### Crystals of space group P4/mbm: formation energy and volume per atom

Calculations with VASP at the PBE+U level have now been completed for 13 crystals of space group P4/mbm, and the table gives their formation energy and volume per atom. Only the mean atomic mass does not come from the calculations, since it follows directly from the formula.

| crystal | formation energy (eV/atom) | volume per atom (Å³) | mean atomic mass (u) |
|---|---|---|---|
| Li2Eu2Hg | -0.138 | 29.59 | 104 |
| Eu2CdAg2 | -0.318 | 28.87 | 126 |
| Eu2CdAu2 | -0.683 | 27.87 | 162 |
| Eu2CdCu2 | -0.166 | 25.48 | 109 |
| Eu2InSi2 | -0.416 | 25.44 | 95 |
| EuEr2Pt2 | -0.948 | 24.31 | 175 |
| Eu2Ni2Sn | -0.246 | 22.47 | 108 |
| Rb2KNiF5 | -2.581 | 19.89 | 40 |
| BaGd2PbO5 | -2.809 | 16.83 | 82 |
| RbNa2NiF5 | -2.563 | 15.09 | 32 |
| KNa2NiF5 | -2.572 | 14.43 | 27 |
| GdIn2Ni9 | -0.209 | 13.69 | 76 |
| SrY2FeO5 | -3.169 | 13.64 | 45 |

Ranked by volume per atom, Li2Eu2Hg stands at the top with 29.59 Å³ and SrY2FeO5 at the bottom with 13.64 Å³. As a rule, a larger volume per atom goes along with a higher mean atomic mass in this table. The trend does not hold for Li2Eu2Hg and EuEr2Pt2. Although Li2Eu2Hg has the larger volume per atom (29.59 Å³ against 24.31 Å³), its mean atomic mass is lower: 104 u against 175 u.